### Computed maximum shift of a host atom, defect formation energy and density of states near the Fermi level of point defects in crystals that contain niobium

The table below lists maximum shift of a host atom, defect formation energy and density of states near the Fermi level for 15 point defects in crystals that contain niobium. These are calculated values, obtained with LDA using VASP.

```
crystal   crystal structure                                                      defect  max. shift of a host atom (Å)  defect formation energy (eV)  DOS within 0.4 eV of the Fermi level (states/eV per atom)
TiNbO4              P-42_1m         O vacancy (next to 1 Nb and 2 Ti), cell of 23 atoms                           0.25                           6.6                                                        0.6
NbW2C2N                P3m1           W vacancy (next to 3 C and 3 N), cell of 23 atoms                           0.14                           5.7                                                        0.4
TaNbVC3                P3m1                            C interstitial, cell of 25 atoms                           0.55                           4.6                                                        0.4
TaNb2N3               P-6m2                                Ta vacancy, cell of 23 atoms                           0.11                           4.2                                                        0.3
NbAlN2                 R-3m                                 N vacancy, cell of 27 atoms                           0.07                           3.7                                                        0.3
NbSi2                I4/mmm                                Nb vacancy, cell of 26 atoms                           0.08                           3.1                                                        0.4
TiNbAl6                C2/m  Al vacancy (next to 8 Al, 2 Nb and 2 Ti), cell of 23 atoms                           0.08                           2.6                                                        0.5
TiNb2Al9               C2/m                  Al vacancy (site 4 of 4), cell of 23 atoms                           0.08                           2.6                                                        0.4
Ta2NbAl9               C2/m                                Ta vacancy, cell of 35 atoms                           0.13                           2.0                                                        0.2
Nb3CN2                  R32                                 C vacancy, cell of 23 atoms                           0.02                           1.9                                                        0.3
HfNbCN                  R3m                                 C vacancy, cell of 27 atoms                           0.10                           1.6                                                        0.4
TaNbRu6              P4/mmm                         Ru-on-Ta antisite, cell of 32 atoms                           0.06                           1.2                                                        1.0
TaNbCN                  R3m                                 C vacancy, cell of 27 atoms                           0.06                           1.0                                                        0.3
Ta3Nb2C5               C2/m                   C vacancy (site 2 of 3), cell of 29 atoms                           0.09                           0.4                                                        0.3
TaNbVN3                P3m1                          V-on-Ta antisite, cell of 24 atoms                           0.04                           0.1                                                        0.2
```

On the whole, the defect formation energy rises along with the maximum shift of a host atom: where the maximum shift of a host atom is larger, the defect formation energy is usually higher too. The trend does not hold everywhere. The C vacancy in HfNbCN has a larger maximum shift of a host atom than the N vacancy in NbAlN2 (0.10 Å vs. 0.07 Å), and still its defect formation energy (1.6 eV) is lower than that of the N vacancy in NbAlN2 (3.7 eV). The highest defect formation energy in the table belongs to the O vacancy in TiNbO4 (6.6 eV), and the lowest to the V-on-Ta antisite in TaNbVN3 (0.1 eV). Atoms are exchanged with the pure elements in these defect energies, and all defects are neutral.